## Table of effective hole mass, mean nearest-neighbour distance and effective electron mass for crystals of three elements

This exercise uses 9 crystals of three elements. Their effective hole mass, mean nearest-neighbour distance and effective electron mass come from calculations with PBE+D3 in CP2K 2026.2.

```
crystal          hole mass (mₑ)  mean nearest-neighbour distance (Å)  electron mass (mₑ)
ZnSn3O4 (Pmm2)             0.71                                2.139               0.533
TeSO6 (R-3)                2.76                                1.723               0.475
GaAlP2 (P-4m2)             0.27                                2.370               0.453
Al6AsP5 (P3m1)             0.39                                2.379               0.328
ZnGeO3 (R3c)               2.70                                1.920               0.191
ZnGeN2 (Pna2_1)            0.45                                1.919               0.172
Al3Sb2As (P3m1)            0.18                                2.577               0.097
Ga4AsP3 (Amm2)             0.16                                2.385               0.095
AlGa2As3 (Imm2)            0.12                                2.468               0.049
```

- There is a trend. A larger effective hole mass tends to go with a smaller mean nearest-neighbour distance.
- Not every pair follows the trend. Take ZnSn3O4 and ZnGeN2, with an effective hole mass of 0.71 mₑ and 0.45 mₑ. The mean nearest-neighbour distance values are 2.139 Å and 1.919 Å. So the mean nearest-neighbour distance of ZnSn3O4 is larger, against the trend.
- The mean nearest-neighbour distance ranges from 1.723 Å for TeSO6 to 2.577 Å for Al3Sb2As.